Using VASP with LAK, I obtained the band gaps of 17 crystals that contain sulfur, listed in the table below. The structures used here are those obtained from an earlier relaxation with PBE. The mean atomic mass follows from the formula alone and is not a result of the calculations.

```
crystal              mean atomic mass (u)  band gap (eV)
YSnSbS4 (I-4m2)                      65.4          0.000
Li2NbBiS6 (R3)                       50.8          0.000
W4SN (I-4m2)                        130.2          0.000
Ge5Te3SeS (I4mm)                     85.7          0.261
NiS (rock salt)                      45.4          0.309
KVSO2 (P4mm)                         30.8          0.548
HfTi3S8 (P-4m2)                      48.2          0.577
Sn2Pb2Te2SeS (Pm)                   127.3          0.641
Sc2VS4Cl2 (I4/mmm)                   37.8          0.652
ZnPb3Se2S2 (I4/mmm)                 113.6          0.766
Pb5Te3SeS (I4mm)                    153.0          0.909
TaTlS3 (Pnma)                        96.3          0.973
KZrAuS3 (Cmcm)                       70.6          1.025
AlGaIn2S6 (R3)                       51.9          1.758
Zn3Cd5S8 (Cm)                        63.4          2.063
Mg4Se3S (Pm-3m)                      45.8          2.718
Li3PSeS3 (Cm)                        28.4          3.073
```

Sn2Pb2Te2SeS and Sc2VS4Cl2 have nearly the same band gap (0.641 eV and 0.652 eV), but clearly different mean atomic masses (127.3 u and 37.8 u). Within this set, the band gap and the mean atomic mass vary without any evident connection.